# Volume per atom and density of crystals of three elements

We calculated volume per atom and density for 15 crystals of three elements. The method was PBEsol, and the program was VASP 6.6.1. No calculation was needed for the mean atomic mass. The formula gives it.

```
crystal,volume per atom (Å³),mean atomic mass (u),density (g/cm³)
Zn2CO4 (spinel),8.37,29.54,5.9
VWC2 (R-3m),9.54,64.70,11.3
BeCu2O2 (I4/mmm),10.28,33.62,5.4
ScAl15N16 (P3m1),10.67,21.06,3.3
BeCd2O3 (Cmmm),12.44,46.97,6.3
TlAsF4 (P4/mmm),14.80,59.22,6.6
NaMoH6 (Fm-3m),15.32,15.62,1.7
K2AuH3 (Pm),17.28,46.37,4.5
Mg2PCl (R-3m),19.89,28.76,2.4
RbAsS3 (cubic perovskite),22.58,51.31,3.8
AlGa7As8 (F-43m),22.73,69.65,5.1
Tl2SnS4 (C2/m),23.91,93.67,6.5
KLuS2 (R-3m),24.03,69.55,4.8
Mg9Bi2Sb4 (C2/m),26.37,74.92,4.7
ZnCdTe2 (R3m),31.45,108.25,5.7
```

The volume per atom ranges from 8.37 Å³ for Zn2CO4 to 31.45 Å³ for ZnCdTe2. Where the volume per atom is larger, the mean atomic mass is usually higher too. Mg2PCl and VWC2 go against the tendency. The volume per atom is larger for Mg2PCl, at 19.89 Å³ against 9.54 Å³. Its mean atomic mass is still lower, at 28.76 u against 64.70 u.